**Calculated band gaps of crystals that contain lead**

We calculated the band gaps of 14 crystals that contain lead with PBE, using GPAW 26.7.0, and the results are collected in the following table. The crystal structures had previously been relaxed with rev-vdW-DF2. The mean atomic mass is not a calculated quantity but follows directly from the chemical formula.

```
crystal      structure  band gap (eV)  mean atomic mass (u)
ZnPbTe2         Pmn2_1           0.58                131.94
ZnPb3O4             Cm           0.87                 93.87
Si3Ge2Pb3C4       P3m1           0.00                 74.93
HgPbS2           P-6m2           0.00                117.98
GePbS2          Pmc2_1           1.08                 85.99
SnPbTeS            R3m           0.17                121.39
ZnPbS2           P-6m2           0.40                 84.17
Pb2SeS          P4/nmm           0.31                131.36
GePb2C            P3m1           0.00                124.76
PbTiO3            P4mm           1.64                 60.61
PbO             Pmn2_1           1.66                111.60
TaPb2SbO6         Pmm2           0.67                 81.31
SiSnPbC           P3m1           0.00                 91.50
MoPbSe2S2           Cm           0.00                 87.54
```

The band gap of PbTiO3 (1.64 eV) is close to that of PbO (1.66 eV), whereas the mean atomic mass is clearly different, 60.61 u against 111.60 u. We find no systematic dependence of the mean atomic mass on the band gap among these crystals. Some of the crystals considered here exist only on paper, and calculations of this type cannot show whether all of them can be made.